## Table of lattice parameter c, Fermi velocity and mean nearest-neighbour distance for crystals of the WC type

Here we collect calculated lattice parameter c, Fermi velocity and mean nearest-neighbour distance for 11 crystals of the WC type. The calculations used PW91 and were run in SIESTA.

```
crystal   c (Å)  mean Fermi velocity (×10⁵ m/s)  mean nearest-neighbour distance (Å)
CuPt     4.3594                            7.47                                 2.69
CoCu     4.2642                            3.28                                 2.49
TiSe     3.4256                            2.19                                 2.63
NbP      3.3432                            2.99                                 2.55
TaP      3.3363                            4.05                                 2.54
TiS      3.2348                            2.33                                 2.49
WP       3.2223                            6.58                                 2.48
MoP      3.2068                            5.97                                 2.47
WN       2.9074                            6.98                                 2.21
VN       2.6554                            2.44                                 2.07
SiC      2.5978                           10.71                                 2.11
```

The mean nearest-neighbour distance and the lattice parameter c tend to go together in this table: a larger mean nearest-neighbour distance usually comes with a larger lattice parameter c. Compare NbP with CoCu. Although NbP has the larger mean nearest-neighbour distance (2.55 Å versus 2.49 Å), its lattice parameter c of 3.3432 Å is smaller than the 4.2642 Å of CoCu. Although the mean nearest-neighbour distance of CoCu (2.49 Å) is close to that of MoP (2.47 Å), their lattice parameters c differ clearly, at 4.2642 Å and 3.2068 Å. The lattice parameter c is largest for CuPt (4.3594 Å) and smallest for SiC (2.5978 Å).